This table covers 17 crystals of space group P222_1. The columns give band gaps, calculated with PBEsol in Quantum ESPRESSO 7.5. Unlike the other values, the mean atomic mass is fixed by the formula.

```
crystal,mean atomic mass (u),band gap (eV)
Mg4HfTiO8,32.25,3.644
BC2N,12.21,2.001
MgZnCd2Te4,103.11,1.143
MgZnCd2Se4,78.80,1.093
Mg4HfTiS8,41.43,1.022
TiSnSe4,80.41,0.715
GaC2N,26.94,0.627
Mg4HfTiSe8,68.24,0.622
BPC2,16.45,0.606
AlC2N,16.25,0.474
AlGaSbP,62.36,0.350
GaInAsP,72.61,0.319
Ga2AgAuS4,71.57,0.274
AlGaSbN,58.12,0.000
GaTlAsP,95.00,0.000
InTlCu2Se4,95.27,0.000
PC2N,17.25,0.000
```

Here the mean atomic mass says little about the band gap. No clear trend is seen. 3 crystals contain hafnium. Their mean band gap is 1.763 eV. For the others it is 0.543 eV.